## Summary of defect formation energy and outward shift of the neighbours across tungsten vacancies

The table lists defect formation energy and outward shift of the neighbours for 9 tungsten vacancies, calculated with PET-OMAD-S in UPET 0.3.1.

| crystal | crystal structure | defect | defect formation energy (eV) | mean outward shift of neighbours (Å) |
|---|---|---|---|---|
| W2C | Pbcn | W vacancy, cell of 23 atoms | 2.295 | -0.06 |
| HfWO4 | P4/mmm | W vacancy, cell of 23 atoms | -1.258 | 0.27 |
| W3MoO12 | P4mm | W vacancy (site 2 of 3), cell of 31 atoms | 19.201 | 0.09 |
| TiW | P2_1/m | W vacancy, cell of 31 atoms | 3.050 | -0.01 |
| Ti3WSi4 | Pmm2 | W vacancy, cell of 31 atoms | 1.684 | -0.05 |
| HfW5N6 | P-31m | W vacancy (site 1 of 3), cell of 35 atoms | -0.115 | 0.05 |
| ReW3 | Pm-3n | W vacancy, cell of 31 atoms | 3.436 | -0.03 |
| WB | Cmcm | W vacancy, cell of 27 atoms | 1.470 | -0.06 |
| RuWN2 | P3m1 | W vacancy (site 1 of 2), cell of 31 atoms | -0.337 | -0.01 |

In this set, the outward shift of the neighbours does not follow the defect formation energy in any clear way. The defect energies assume neutral defects and atoms exchanged with the pure elements.